## Density, formation energy, minimum optical phonon frequency and maximum zone-centre phonon frequency without LO shift for a set of crystals of space group P-6m2

For each of 14 crystals of space group P-6m2, the table gives density, formation energy, minimum optical phonon frequency and maximum zone-centre phonon frequency without LO shift. Values are results of SevenNet-l3i5 calculations carried out with SevenNet.

| crystal | density (g/cm³) | formation energy (eV/atom) | min. optical phonon at Γ (cm⁻¹) | max. phonon at Γ, no LO shift (cm⁻¹) |
|---|---|---|---|---|
| TiCo6W | 10.445 | -0.226 | 87.2 | 275.0 |
| Cu3SeS2 | 5.106 | -0.175 | -33.0 | 347.8 |
| Cu3Te2Se | 6.062 | -0.054 | -34.2 | 218.5 |
| VTl2CS | 8.763 | 0.196 | 39.5 | 491.4 |
| Ca4MnS5 | 2.317 | -1.690 | 34.8 | 354.1 |
| Sc2AlGaO6 | 4.279 | -2.973 | 120.9 | 686.5 |
| TiPbN2 | 8.010 | -0.022 | -354.4 | 429.1 |
| FeNiPt2 | 15.440 | -0.016 | 54.2 | 226.6 |
| AlNi4Si | 7.146 | -0.527 | 53.5 | 381.6 |
| CsAl2AgO4 | 5.496 | -1.798 | -63.3 | 642.0 |
| Al3Cu3Rh2 | 6.693 | -0.398 | -52.9 | 367.1 |
| PdRu4Si | 10.639 | 0.067 | -112.8 | 259.3 |
| Sc2CuSiN4 | 4.313 | -0.761 | 92.9 | 568.8 |
| MgScInC | 4.308 | -0.169 | 36.0 | 489.0 |

- In this table the density is highest for FeNiPt2 and lowest for Ca4MnS5, with values of 15.440 g/cm³ and 2.317 g/cm³.
- Crystals with a higher density tend to have a higher formation energy as well, though not in every case.
- AlNi4Si and MgScInC do not follow this tendency. AlNi4Si has the higher density (7.146 g/cm³ against 4.308 g/cm³), but its formation energy (-0.527 eV/atom) is lower than that of MgScInC (-0.169 eV/atom).
- A mean density of 4.300 g/cm³ is found for the 3 crystals that contain scandium, and one of 7.829 g/cm³ for the rest.
- Sc2AlGaO6 and Sc2CuSiN4 have nearly the same density (4.279 g/cm³ and 4.313 g/cm³) but clearly different formation energies (-2.973 eV/atom and -0.761 eV/atom).

Negative entries in the phonon frequency table denote imaginary frequencies. Their presence shows that the structure is not stable in this form.